## Computed Fermi velocity, density of states near the Fermi level and volume per atom of crystals of two elements

This table holds Fermi velocity, density of states near the Fermi level and volume per atom of 9 crystals of two elements. None of it is measured. I calculated everything with SCAN in VASP.

```
crystal   structure  mean Fermi velocity (×10⁵ m/s)  DOS within 0.2 eV of the Fermi level (states/eV per atom)  volume per atom (Å³)
LuHg      CsCl type                             7.4                                                       0.47                 22.85
NbPt2        I4/mmm                             5.1                                                       0.42                 15.96
PdRh         P4/mmm                             3.9                                                       1.59                 14.12
TaGa2        P6/mmm                             4.7                                                       0.49                 15.62
LaC2         I4/mmm                             7.6                                                       0.32                 17.01
MgW            Cmmm                             5.4                                                       0.52                 16.43
HgPt3    Cu3Au type                             4.0                                                       0.97                 15.97
TiMo      CsCl type                             4.3                                                       1.70                 15.62
TiW            Cmmm                             4.3                                                       1.30                 15.64
```

The Fermi velocity and the volume per atom tend to rise together in this table. Compare TaGa2 and HgPt3. The Fermi velocity of TaGa2 is higher (4.7 ×10⁵ m/s against 4.0 ×10⁵ m/s), but its volume per atom, 15.62 Å³, is smaller than that of HgPt3, 15.97 Å³. The volume per atom is largest for LuHg, with 22.85 Å³, and smallest for PdRh, with 14.12 Å³.